### Films with (110) faces and their calculated band gap and ionisation energy

For 10 films with (110) faces, the band gap and ionisation energy given below were obtained from HSE06 calculations performed in the unnamed code.

| crystal | crystal structure | film | band gap (eV) | ionisation energy (eV) |
|---|---|---|---|---|
| MgHgTe2(110) | I-42d | 11.4 Å | 2.1 | 5.8 |
| Mg2SbN3(110) | Cmc2_1 | 5.1 Å | 1.9 | 5.8 |
| Sr2SnO4(110) | Cmce | 13.0 Å | 4.0 | 6.2 |
| MgVO3(110) | Cmcm | 14.0 Å | 3.5 | 5.8 |
| MgSiO3(110) | Cmcm | 7.7 Å | 4.5 | 7.0 |
| GaAlAs2(110) | I-42d | 10.0 Å | 1.4 | 5.6 |
| TiO2(110) | Pbcn | 10.5 Å | 4.3 | 8.3 |
| LaTaO4(110) | Cmc2_1 | 3.8 Å | 5.6 | 6.9 |
| Mn2As2O7(110) | C2/m | 5.2 Å | 3.7 | 7.5 |
| NiMoO4(110) | Cmcm | 14.1 Å | 3.1 | 6.3 |

The lowest ionisation energy in the table is that of GaAlAs2(110) (5.6 eV), and the highest ionisation energy is that of TiO2(110) (8.3 eV). In most cases, the band gap is larger where the ionisation energy is higher. TiO2(110) and LaTaO4(110) depart from this tendency. TiO2(110) has the higher ionisation energy (8.3 eV against 6.9 eV), yet its band gap (4.3 eV) is smaller than that of LaTaO4(110) (5.6 eV).